# Table of maximum atomic spin moment and distance to the site's neighbours for point defects in crystals that contain nitrogen

The table below lists the maximum atomic spin moment and distance to the site's neighbours of 6 point defects in crystals that contain nitrogen, all calculated with PBEsol in Quantum ESPRESSO.

| crystal | crystal structure | defect | max. spin moment of an atom (μB) | mean distance to neighbours (Å) |
|---|---|---|---|---|
| ZrTiTaN3 | P3m1 | V-doped, cell of 24 atoms | 0.45 | 2.15 |
| YAl3N4 | Cm | 6.25% C | 0.40 | 2.00 |
| Si2GeN4 | Pm | 12.5% C | 0.37 | 1.82 |
| Si5GeN8 | Pm | C-doped, cell of 28 atoms | 0.36 | 1.81 |
| AlBN2 | P-4m2 | C-doped, cell of 32 atoms | 0.29 | 1.80 |
| SiGeN2O | P2_1 | 16.7% B | 0.21 | 1.55 |

The distance to the site's neighbours is largest for V-doped ZrTiTaN3 (2.15 Å) and smallest for SiGeN2O with 16.7% B (1.55 Å). Here the order by maximum atomic spin moment matches the order by distance to the site's neighbours entry for entry. The 3 crystals that contain germanium have a mean distance to the site's neighbours of 1.73 Å, compared with 1.98 Å for the rest.